We ran MACE-MPA-0 calculations in MACE for 10 crystals that contain lanthanum, and the table gives their density and mean nearest-neighbour distance. The mean atomic mass needs no calculation, since the formula already fixes it.

| crystal | structure | density (g/cm³) | mean nearest-neighbour distance (Å) | mean atomic mass (u) |
|---|---|---|---|---|
| La2In | P6_3/mmc | 6.7 | 3.350 | 131 |
| LaZnPt2 | P6_3/mmc | 12.8 | 2.785 | 149 |
| LaYN2 | P4/mmm | 6.3 | 2.558 | 64 |
| LaBeSbO | P4/nmm | 6.0 | 2.469 | 71 |
| La2LuYO6 | P3m1 | 7.1 | 2.341 | 64 |
| LaDyRu6BC3 | P-6m2 | 10.1 | 2.301 | 80 |
| LaZnO2 | P4/mmm | 7.1 | 2.187 | 59 |
| La4Zr2HfO12 | R-3 | 6.9 | 2.156 | 58 |
| LaTiO3 | P3m1 | 5.7 | 2.137 | 47 |
| LaYScAlO6 | I-4 | 5.5 | 2.027 | 40 |

The mean nearest-neighbour distance ranges from 2.027 Å for LaYScAlO6 up to 3.350 Å for La2In. Crystals with a higher mean atomic mass mostly have a larger mean nearest-neighbour distance as well. Compare LaDyRu6BC3 with LaYN2. With 80 u, LaDyRu6BC3 has a higher mean atomic mass than LaYN2 (64 u), and still its mean nearest-neighbour distance of 2.301 Å is smaller than that of LaYN2, which is 2.558 Å.